Crystals of 5 elements: volume per atom and elastic constant C13

Using UPET with PET-OMat-S, volume per atom and elastic constant C13 were computed for 12 crystals of 5 elements, and these values make up the table below. Keep in mind that the mean atomic mass follows from the formula alone.

```
crystal,structure,volume per atom (Å³),mean atomic mass (u),C13 (GPa)
Ga4In4Bi3SbAs4,R3m,31.1,112,18.28
MnFePb4Te2Se4,P3m1,27.5,126,37.93
NaLi2ZrCuSe4,P-42m,26.7,56,14.97
CaCdCu4Sn2S8,P-42m,22.2,56,51.47
Sr4AlGa3Si4H4,P3m1,19.0,44,22.68
TbYZr2Cu4Ru4,P3m1,16.7,91,95.16
Ta2V2Si4As3P,I4mm,15.1,69,86.86
SrFeSnAsO6,R3,13.5,43,31.72
LiFe3Co3SiGe3,R3m,12.3,54,68.87
Hf4TiWSi2O16,P-4m2,11.9,52,141.82
ZrHf2TiC2N2,P3m1,11.7,69,102.15
TiTa2Nb2WN6,P-6,11.3,72,149.56
```

Elastic constant C13 and volume per atom tend to move in opposite directions here, a higher elastic constant C13 mostly coming with a smaller volume per atom. MnFePb4Te2Se4 runs against this trend. Its elastic constant C13 is higher than that of Sr4AlGa3Si4H4 (37.93 GPa against 22.68 GPa), yet its volume per atom is larger (27.5 Å³ against 19.0 Å³). Another exception appears with CaCdCu4Sn2S8 and SrFeSnAsO6: CaCdCu4Sn2S8 has the higher elastic constant C13 (51.47 GPa against 31.72 GPa), yet its volume per atom is larger than that of SrFeSnAsO6 (22.2 Å³ against 13.5 Å³). Averaged over the 3 crystals that contain titanium, the elastic constant C13 comes to 131.18 GPa, compared with 47.55 GPa for the rest.